Fermi velocity and density of states near the Fermi level across crystals of two elements

Below are calculated values of the Fermi velocity and density of states near the Fermi level for 11 crystals of two elements. The method throughout was LDA, run in Elk. The crystal structures had been relaxed beforehand with PBEsol. No calculation was needed for the mean atomic mass, which is fixed by the formula.

| crystal | mean Fermi velocity (×10⁵ m/s) | DOS within 0.2 eV of the Fermi level (states/eV per atom) | mean atomic mass (u) |
|---|---|---|---|
| TaN (zinc blende) | 4.0 | 0.62 | 97 |
| PdIr2 (I4/mmm) | 4.2 | 1.25 | 164 |
| CoSi (NiAs type) | 5.5 | 0.49 | 44 |
| HfSn (R-3m) | 5.5 | 0.73 | 149 |
| BaSi2 (CdI2 type) | 5.9 | 0.37 | 64 |
| ScSb (rock salt) | 6.8 | 0.19 | 83 |
| CuSe (P4_2/mmc) | 7.6 | 0.34 | 71 |
| NbW (CsCl type) | 8.5 | 0.57 | 138 |
| CsBi (P4/mmm) | 8.7 | 0.44 | 171 |
| TaC (rock salt) | 9.5 | 0.32 | 96 |
| SnH2 (I4/mmm) | 10.3 | 0.23 | 40 |

Density of states near the Fermi level runs from 0.19 states/eV per atom for ScSb up to 1.25 states/eV per atom for PdIr2. There is a general tendency in the table for a higher density of states near the Fermi level to go with a lower Fermi velocity, although it does not hold for every pair. NbW goes against this: its density of states near the Fermi level is higher than that of BaSi2 (0.57 states/eV per atom against 0.37 states/eV per atom), yet its Fermi velocity is higher (8.5 ×10⁵ m/s against 5.9 ×10⁵ m/s). CsBi and ScSb are a further exception: CsBi has the higher density of states near the Fermi level (0.44 states/eV per atom against 0.19 states/eV per atom), yet its Fermi velocity is higher, at 8.7 ×10⁵ m/s against 6.8 ×10⁵ m/s.